**Crystals with the Heusler structure compared by lattice parameter a, minimum optical phonon frequency and Fermi velocity**

The values in the following table, the lattice parameter a, minimum optical phonon frequency and Fermi velocity of 20 crystals with the Heusler structure, were obtained from LDA calculations in GPAW 26.7.0. The mean atomic mass needs no calculation of the crystal, since it follows from the formula alone.

```
crystal	a (Å)	mean atomic mass (u)	min. optical phonon at Γ (cm⁻¹)	mean Fermi velocity (×10⁵ m/s)
TaNbRu2	6.2290	119.0	100.3	3.11
MgZnCd2	6.6042	78.6	90.1	13.98
AlGaCo2	5.6236	53.6	232.7	2.87
MgZnCu2	5.8959	54.2	130.0	12.43
TiTaCu2	6.0553	89.0	132.0	2.15
TaGaNi2	5.8547	92.0	140.3	3.73
Ga2CuIr	5.9691	98.8	99.3	7.92
MnCrGa2	5.8374	61.6	202.6	3.20
Ti2MnCr	5.8674	50.7	191.8	3.41
Cd2AgAu	6.5373	132.4	91.1	14.84
TiCo2Bi	6.0415	93.7	-96.8	1.61
TiTaNb2	6.4461	103.7	137.4	4.29
MnCrGe2	5.8097	63.0	146.7	3.07
TaGaCu2	5.9733	94.4	155.5	3.84
AlGaNi2	5.6812	53.5	162.2	7.47
AuHgPd2	6.3519	152.6	117.8	8.12
Li2CuAs	5.8633	38.1	68.6	5.95
AlGaRu2	5.9270	74.7	174.9	5.21
ScInPd2	6.4145	93.2	100.0	6.43
TiGaAu2	6.3416	127.9	91.2	4.21
```

The lattice parameter a ranges from 5.6236 Å for AlGaCo2 up to 6.6042 Å for MgZnCd2. On the whole, the lattice parameter a is larger where the mean atomic mass is higher, although the rule is not strict. Not every pair fits, however. Compared with MgZnCd2, TaNbRu2 has the higher mean atomic mass, 119.0 u against 78.6 u, and still its lattice parameter a of 6.2290 Å is smaller than the 6.6042 Å of MgZnCd2. The mean lattice parameter a is 6.4103 Å for the 3 crystals that contain gold and 6.0055 Å for those that do not. Looking at the phonon table, we read any negative frequency as an imaginary one, since that is how imaginary frequencies are recorded here, and conclude that the structure is not stable in this form.